This table gives the mean nearest-neighbour distance, net spin moment per atom and density for 13 crystals that contain iron. The values come from calculations with r2SCAN, done in GPAW.

```
crystal             mean nearest-neighbour distance (Å)  net moment per atom (μB)  density (g/cm³)
Fe3Co2Ni (P-3m1)                                 2.4552                       2.3            8.266
TaFe (CsCl type)                                 2.6596                       0.5           13.575
ZnFe4NiO8 (R3m)                                  1.9584                       1.6            5.275
FePd (CsCl type)                                 2.6387                       1.8            9.526
TaVFe2O8 (Amm2)                                  1.8023                       0.8            5.244
MnFeP (P-62m)                                    2.3355                       1.5            6.748
FeCu2SnS4 (I-42m)                                2.3236                       0.5            4.516
Fe3CoB4 (Pm)                                     1.9569                       0.7            6.977
Fe2NiCu4Pt (Amm2)                                2.5193                       0.9           10.449
Ti2FeCoSb2 (R3m)                                 2.5471                       0.2            7.280
ZrFe6Ge6 (P6/mmm)                                2.5428                       1.1            7.859
MnFeNi9Pt (Amm2)                                 2.4853                       1.1           10.139
CdFe2O4 (I4_1/amd)                               2.0536                       0.0            5.766
```

For these crystals, the density and the net spin moment per atom appear unrelated. Of all crystals in the table, Fe3Co2Ni has the largest net spin moment per atom, at 2.3 μB. The smallest net spin moment per atom belongs to CdFe2O4, at 0.0 μB.